### Work function and density of states near the Fermi level across films with (101) faces

The work function and density of states near the Fermi level below were calculated for 11 films with (101) faces with PBE, using Quantum ESPRESSO. Structures come from an earlier relaxation with PBEsol.

```
crystal         crystal structure                     film  work function (eV)  DOS within 0.2 eV of the Fermi level (states/eV per atom)
BaNi2As2(101)              I4/mmm                   11.6 Å                4.11                                                       0.69
CoMo(101)                       –   8 Å, Co at the surface                4.91                                                       1.27
AgO(101)                 P4_2/mmc                   11.1 Å                5.41                                                       0.49
CoNiSi4(101)               P4/mmm                   12.3 Å                4.89                                                       0.26
TlNi2SeS(101)                   –   7 Å, Se at the surface                4.35                                                       0.98
Ni3Pt2Mo5(101)                  –  11 Å, Pt at the surface                5.03                                                       1.05
TlNi2S2(101)                    –    7 Å, S at the surface                4.78                                                       0.92
CuO(101)                 P4_2/mmc                   10.1 Å                5.32                                                       0.59
NiMo(101)                       –  11 Å, Ni at the surface                4.88                                                       1.00
PdPt(101)                       –  14 Å, Pt at the surface                5.46                                                       1.88
Pt2Si(101)                 I4/mmm                    9.8 Å                4.93                                                       0.28
```

In this table, work function and density of states near the Fermi level show no clear relation. CoMo(101) and CoNiSi4(101) have nearly the same work function (4.91 eV and 4.89 eV) but clearly different density of states near the Fermi level: 1.27 states/eV per atom against 0.26 states/eV per atom. PdPt(101) tops the table in density of states near the Fermi level with 1.88 states/eV per atom, while CoNiSi4(101) is at the bottom with 0.26 states/eV per atom.